For 9 crystals of space group P3m1, the Debye temperature, elastic constant C44 and Poisson's ratio were calculated with PET-MAD-S 1.6 using UPET, and the results are collected in the table below.

| crystal | elastic Debye temperature (K) | C44 (GPa) | Poisson's ratio |
|---|---|---|---|
| WMoSiC | 521.19 | 183 | 0.2700 |
| NbGaN2 | 521.19 | 60 | 0.3270 |
| HfMoC | 344.32 | 33 | 0.3509 |
| Ga2In2BiSbP2 | 210.25 | 20 | 0.3091 |
| Al5In3Sb8 | 237.80 | 20 | 0.2830 |
| ZnHgS2 | 216.03 | 17 | 0.3547 |
| AgAuPd2Sn | 163.18 | 16 | 0.4192 |
| Mg6Se5S | 269.66 | 16 | 0.3401 |
| Hg2TeS | 142.33 | 11 | 0.3593 |

Crystals with a higher Debye temperature generally have a higher elastic constant C44 as well, although the trend is not without exceptions. Compare Mg6Se5S with Ga2In2BiSbP2: the former has the higher Debye temperature, at 269.66 K against 210.25 K, but its elastic constant C44 of 16 GPa is lower than the 20 GPa of Ga2In2BiSbP2.